Results for point defects in crystals that contain aluminium: density of states near the Fermi level, substitution energy and change in volume per atom

This table contains 7 point defects in crystals that contain aluminium. Their density of states near the Fermi level, substitution energy and change in volume per atom were not taken from experiment but calculated with r2SCAN in the unnamed code.

| crystal | crystal structure | defect | DOS within 0.4 eV of the Fermi level (states/eV per atom) | substitution energy (eV) | change in volume (%) |
|---|---|---|---|---|---|
| AlRu | CsCl type | Si-doped, cell of 32 atoms | 0.668 | -0.388 | -0.56 |
| TiAl6W | P4/mmm | V-doped, cell of 32 atoms | 0.253 | -0.728 | -0.18 |
| Y2AlSi2 | Immm | Ga-doped, cell of 35 atoms | 0.422 | 0.363 | 0.42 |
| TiAl | C2/m | Mg-doped, cell of 36 atoms | 0.594 | 1.014 | 0.65 |
| AlPt3 | P4/mbm | Sn-doped, cell of 32 atoms | 0.491 | 1.654 | 1.37 |
| AlCu | C2/m | Ag-doped, cell of 30 atoms | 0.178 | 0.784 | 1.81 |
| Al2InBSb4 | R3m | Si-doped, cell of 32 atoms | 0.093 | -1.214 | 2.30 |

- At the upper end of the range of density of states near the Fermi level lies Si-doped AlRu with 0.668 states/eV per atom. At the lower end lies Si-doped Al2InBSb4 with 0.093 states/eV per atom.
- A tendency is seen for the density of states near the Fermi level to be lower where the change in volume per atom is larger.
- Against this tendency, the density of states near the Fermi level of Mg-doped TiAl (0.594 states/eV per atom) is higher than that of V-doped TiAl6W (0.253 states/eV per atom), even though the change in volume per atom of Mg-doped TiAl (0.65 %) is larger than that of V-doped TiAl6W (-0.18 %).

All defects are treated as neutral. Their energies refer to atoms exchanged with the pure elements.